### Computed band gaps of crystals that contain phosphorus

For 19 crystals that contain phosphorus we calculated the band gaps with SCAN in VASP 6.6.1, and the results are gathered in the table below. Before these calculations, all structures were relaxed with LDA. Unlike the other columns, the mean atomic mass comes straight from the formula rather than from the calculations.

| crystal | mean atomic mass (u) | band gap (eV) |
|---|---|---|
| TaReWAsP2 (Cm) | 114.64 | 0.00 |
| HfP (NiAs type) | 104.73 | 0.00 |
| TaWMoAsP2 (Cm) | 99.60 | 0.00 |
| TaNbWAsP2 (Cm) | 99.09 | 0.00 |
| In2SbP (P3m1) | 95.59 | 0.00 |
| TaCrWAsP2 (Cm) | 92.28 | 0.00 |
| In6As5P (P3m1) | 91.21 | 0.21 |
| In5As4P (I-4) | 90.48 | 0.30 |
| In3As2P (C2) | 87.55 | 0.46 |
| AlInSbP (R3m) | 73.63 | 0.00 |
| Ga6As5P (P3m1) | 68.66 | 1.09 |
| Al6As5P (P3m1) | 47.29 | 1.66 |
| AlGa2P3 (Imm2) | 43.23 | 1.84 |
| AlGa2P3 (Cm) | 43.23 | 1.82 |
| VP (NiAs type) | 40.96 | 0.00 |
| ScGa2PO7 (Cm) | 29.76 | 4.74 |
| Al3BP4 (R3m) | 26.96 | 1.42 |
| BP (zinc blende) | 20.89 | 1.49 |
| B2PN (R3m) | 16.65 | 0.36 |

The mean atomic mass and the band gap broadly move in opposite directions here, with a higher mean atomic mass typically paired with a smaller band gap. One exception to this is In3As2P, which has a higher mean atomic mass than VP (87.55 u against 40.96 u), yet its band gap of 0.46 eV is larger than the 0.00 eV of VP. A clean trend appears in the series Al6As5P 1.66 eV, Ga6As5P 1.09 eV, In6As5P 0.21 eV: as one element is exchanged for the next one down its group, the band gap goes down at each step.

Not every crystal here is necessarily one that can be made. Calculations of this kind do not settle that question, and some entries exist only on paper.